**Calculated surface energy, work function and band gap for films with (10-10) faces that contain oxygen**

The table below lists the surface energy, work function and band gap of 6 films with (10-10) faces that contain oxygen, calculated with PBEsol in GPAW.

| crystal | crystal structure | film | surface energy (J/m²) | work function (eV) | band gap (eV) |
|---|---|---|---|---|---|
| CuO(10-10) | wurtzite | 8.0 Å | 0.586 | 5.792 | 0.000 |
| InCuO2(10-10) | R-3m | 3.8 Å | 1.194 | 5.062 | 0.000 |
| Ti2O(10-10) | CdI2 type | 10.2 Å | 3.027 | 3.625 | 0.000 |
| Ti2CO(10-10) | R-3m | 4.3 Å | 3.167 | 4.150 | 0.000 |
| CoNi2O3(10-10) | P-3m1 | 5.0 Å | 0.025 | 5.745 | 0.000 |
| CuRhO2(10-10) | R-3m | 3.5 Å | 1.142 | 5.444 | 0.000 |

Sorting the table by work function shows the surface energy changing in the opposite direction in most cases, if not in all. Compare CuO(10-10) with CoNi2O3(10-10). The former has the larger work function, 5.792 eV against 5.745 eV, but its surface energy is higher, 0.586 J/m² against 0.025 J/m². The highest surface energy in the set belongs to Ti2CO(10-10) (3.167 J/m²), and the lowest belongs to CoNi2O3(10-10) (0.025 J/m²).